# Computed band gap and effective electron mass in crystals that contain oxygen

We calculated the band gap and effective electron mass of 9 crystals that contain oxygen with PBEsol in GPAW 26.7.0 and give the results in the table. The crystal structures were relaxed beforehand with PBE, a different method from the one used for these values.

<table>
<tr><th>crystal</th><th>band gap (eV)</th><th>electron mass (mₑ)</th></tr>
<tr><td>ZrHf3O8 (P-43m)</td><td>4.121</td><td>0.99</td></tr>
<tr><td>Hf2N2O (Cmc2_1)</td><td>3.231</td><td>0.85</td></tr>
<tr><td>Mg2ZrTiO6 (Amm2)</td><td>2.996</td><td>0.52</td></tr>
<tr><td>Li2TaNbO6 (R-3)</td><td>2.730</td><td>0.61</td></tr>
<tr><td>Sc2AlGaO6 (Cm)</td><td>2.724</td><td>0.53</td></tr>
<tr><td>Ba2TaBiO6 (R-3)</td><td>2.486</td><td>0.48</td></tr>
<tr><td>Mg2TiSnO6 (P4mm)</td><td>2.431</td><td>0.57</td></tr>
<tr><td>BaTiO3 (P4mm)</td><td>1.780</td><td>0.64</td></tr>
<tr><td>Li2NbBiO6 (R-3)</td><td>1.291</td><td>0.73</td></tr>
</table>

The band gap ranges from 1.291 eV for Li2NbBiO6 up to 4.121 eV for ZrHf3O8. There is no clear connection here between the band gap and the effective electron mass.